### Calculated minimum direct gap, mean nearest-neighbour distance and interlayer binding energy for sheets that contain selenium

For 8 sheets that contain selenium I calculated the minimum direct gap, mean nearest-neighbour distance and interlayer binding energy with PBE+D3(BJ), using GPAW. The results are in the table below.

```
crystal,form,minimum direct gap (eV),mean nearest-neighbour distance (Å),binding energy of the two layers (J/m²)
Al2SeS,"parallel, Se over S",2.49,2.3849,0.189
MoSeS,"parallel, S over a hollow",0.95,2.4459,0.516
Al2TeSe,"turned 180°, Se over a hollow",1.78,2.5500,0.276
In2SeS,"turned 180°, S over In",1.29,2.5930,0.289
HfSe2,"parallel, Se over Hf",1.41,2.6730,0.361
SnSe2,"turned 180°, Se over Se",0.98,2.7224,0.198
ScBiTeSe2,"turned 180°, Te over Sc",0.38,2.8258,0.363
Bi2Se2S,"parallel, Se over S",0.54,2.8743,0.385
```

- Of all entries, Al2SeS has the largest minimum direct gap, at 2.49 eV, and ScBiTeSe2 has the smallest, at 0.38 eV.
- I see a general tendency for a higher interlayer binding energy to go with a smaller minimum direct gap.
- One exception is MoSeS: its interlayer binding energy is higher than that of ScBiTeSe2 (0.516 J/m² against 0.363 J/m²), yet its minimum direct gap is larger (0.95 eV against 0.38 eV).